## Calculated values of minimum direct gap and lattice parameter c across crystals of space group P6_222

Below we give the minimum direct gap and lattice parameter c for 6 crystals of space group P6_222, as calculated with r2SCAN+D3(BJ) in the unnamed plane-wave code.

```
crystal  minimum direct gap (eV)   c (Å)
SnO2                       2.704  6.5857
SiO2                       6.504  5.5344
MoSi2                      0.707  6.5475
GeO2                       4.144  5.8853
CO2                        7.236  4.6199
TiO2                       4.030  6.2660
```

A larger minimum direct gap mostly goes with a smaller lattice parameter c in this set. The trend does not hold for SnO2 and MoSi2. Although the minimum direct gap of SnO2 is larger (2.704 eV against 0.707 eV), its lattice parameter c is larger (6.5857 Å against 6.5475 Å). The table spans minimum direct gap values between 0.707 eV, for MoSi2, and 7.236 eV, for CO2.